Below, 7 crystals with the cubic perovskite structure with their elastic constant C12, elastic constant C11, lattice parameter a and Young's modulus, each value calculated at the SevenNet-0 level in SevenNet.

```
crystal  C12 (GPa)  C11 (GPa)  a (Å)  Young's modulus (GPa)
CsCdCl3         21       51.3  5.341                   32.2
CsCdF3          34       92.6  4.568                   61.1
BaPbO3          44      204.0  4.359                  152.3
BaTiO3         103      273.9  4.035                  244.7
BaTaO3          98      312.5  4.139                  203.4
CaTiO3         103      322.0  3.889                  247.3
TaZnO3         120      339.1  3.998                  155.4
```

Young's modulus and lattice parameter a run against each other here: a higher Young's modulus mostly comes with a smaller lattice parameter a. BaTiO3 and TaZnO3 do not fit the tendency. The Young's modulus of BaTiO3 is higher (244.7 GPa against 155.4 GPa), while its lattice parameter a is larger (4.035 Å against 3.998 Å). The highest Young's modulus in the table belongs to CaTiO3 (247.3 GPa), the lowest to CsCdCl3 (32.2 GPa).